## Band gap, volume per atom and density for a set of crystals of space group P-4m2

Listed below are 10 crystals of space group P-4m2 with their band gap, volume per atom and density. These are calculated values, obtained with PBE+D3 in GPAW. The mean atomic mass follows from the formula alone and was not calculated.

| crystal | band gap (eV) | volume per atom (Å³) | mean atomic mass (u) | density (g/cm³) |
|---|---|---|---|---|
| MgZnO2 | 1.948 | 12.08 | 30 | 4.2 |
| Mg2SeS | 2.884 | 24.15 | 40 | 2.7 |
| Ga2PN | 0.000 | 16.05 | 46 | 4.8 |
| Zn2SeS | 1.631 | 21.01 | 60 | 4.8 |
| CdZnS2 | 1.469 | 22.09 | 60 | 4.5 |
| GaInP2 | 0.866 | 23.27 | 62 | 4.4 |
| GaIn3P4 | 0.700 | 24.48 | 67 | 4.6 |
| ZnHgS2 | 0.599 | 22.45 | 83 | 6.1 |
| GaInAs2 | 0.000 | 26.03 | 84 | 5.3 |
| In2SbP | 0.000 | 30.22 | 96 | 5.3 |

The mean atomic mass and the volume per atom tend to rise together: crystals with a higher mean atomic mass mostly show a larger volume per atom. This does not hold for Zn2SeS and Mg2SeS. The mean atomic mass of Zn2SeS is higher, at 60 u against 40 u, but its volume per atom is smaller, at 21.01 Å³ against 24.15 Å³. The largest volume per atom belongs to In2SbP (30.22 Å³), and the smallest volume per atom to MgZnO2 (12.08 Å³). Averaged over the 4 crystals that contain indium, the volume per atom is 26.00 Å³. For the remaining crystals it is 19.64 Å³.